# A table of transverse speed of sound, formation energy and volume per atom for crystals that contain niobium

For 8 crystals that contain niobium, the transverse speed of sound, formation energy and volume per atom given below were calculated with PET-OMat-S in UPET.

| crystal | transverse speed of sound (km/s) | formation energy (eV/atom) | volume per atom (Å³) |
|---|---|---|---|
| Nb2Al3Ni (P6_3/mmc) | 4.23 | -0.51 | 15.008 |
| NbAl6W (C2/m) | 3.85 | -0.28 | 15.570 |
| Ti3Nb3SiGe2 (P-62m) | 3.56 | -0.63 | 16.403 |
| TaNb4P5 (C2/m) | 2.64 | -0.58 | 16.593 |
| NbMnSb2 (P-3m1) | 2.55 | -0.04 | 20.957 |
| HfNbSi2 (R-3m) | 2.29 | -0.40 | 18.096 |
| TaNbMo (P3m1) | 2.08 | -0.07 | 17.368 |
| K6NbSbSe8 (R3) | 1.50 | -0.99 | 33.984 |

The lowest transverse speed of sound, 1.50 km/s, belongs to K6NbSbSe8, and the highest, 4.23 km/s, to Nb2Al3Ni. Crystals with a higher transverse speed of sound tend to have a smaller volume per atom. Compared with TaNbMo, NbMnSb2 has a higher transverse speed of sound (2.55 km/s against 2.08 km/s) but a larger volume per atom (20.957 Å³ against 17.368 Å³), contrary to the trend.